# Outward shift of the neighbours and maximum shift of a host atom calculated for tungsten vacancies in crystals that contain oxygen

The outward shift of the neighbours and maximum shift of a host atom of 9 tungsten vacancies in crystals that contain oxygen are listed in the table below. All values were calculated at the PET-OMat-S level with UPET.

| crystal | crystal structure | defect | mean outward shift of neighbours (Å) | max. shift of a host atom (Å) |
|---|---|---|---|---|
| W3MoO12 | P4 | W vacancy (site 3 of 3), cell of 31 atoms | -0.378 | 1.6 |
| NaLaW2O8 | I-4 | W vacancy (site 1 of 2), cell of 23 atoms | -0.363 | 1.1 |
| MgZnW2O8 | P2 | W vacancy (site 2 of 2), cell of 23 atoms | -0.204 | 1.7 |
| WO3 | P6/mmm | W vacancy, cell of 23 atoms | -0.191 | 0.7 |
| WTeO6 | R-3 | W vacancy, +1% biaxial strain in the (0001) plane, cell of 31 atoms | -0.125 | 0.3 |
| WMoO6 | P4mm | W vacancy, cell of 31 atoms | -0.033 | 0.3 |
| HfWO5 | Pmma | W vacancy, cell of 27 atoms | 0.134 | 0.3 |
| IrWO5 | Amm2 | W vacancy, cell of 27 atoms | 0.143 | 0.4 |
| GaCuW2O8 | P2 | W vacancy (4-fold site), cell of 23 atoms | 0.214 | 0.3 |

In most cases, the outward shift of the neighbours is smaller where the maximum shift of a host atom is larger. An exception is found for the W vacancy in IrWO5 and the W vacancy in WTeO6. The maximum shift of a host atom of the W vacancy in IrWO5 is larger (0.4 Å against 0.3 Å), yet its outward shift of the neighbours is larger (0.143 Å against -0.125 Å).